The table below lists the band gaps of 10 crystals that contain nitrogen, calculated with G0W0@PBE in VASP. The crystal structures were relaxed beforehand with PBE. The mean atomic mass is derived from the formula alone and is included for reference.

| crystal | structure | mean atomic mass (u) | band gap (eV) |
|---|---|---|---|
| Al3GaIn2N6 | P3m1 | 38.70 | 1.913 |
| NbNO | I4_1md | 40.97 | 1.810 |
| InAlN2 | P-4m2 | 42.45 | 1.868 |
| WN2 | Fd-3m | 70.62 | 0.831 |
| ScGa2N3 | P6_3mc | 37.74 | 3.042 |
| AlGa2In3N6 | P31m | 49.58 | 0.931 |
| Sc2GaN3 | P-3m1 | 33.61 | 1.764 |
| YIn2N3 | Immm | 60.09 | 0.682 |
| YAlN2 | P3m1 | 35.98 | 2.825 |
| AlN | NiAs type | 20.49 | 6.215 |

AlN tops the table for band gap with 6.215 eV, while YIn2N3 comes last with 0.682 eV. Sorting the table by mean atomic mass shows the band gap generally decreasing, with some exceptions. Compare Al3GaIn2N6 with Sc2GaN3: the former has the higher mean atomic mass, at 38.70 u against 33.61 u, but its band gap of 1.913 eV is larger than the 1.764 eV of Sc2GaN3. For the 4 entries that contain indium, the mean band gap comes to 1.349 eV. For all other entries it is 2.748 eV.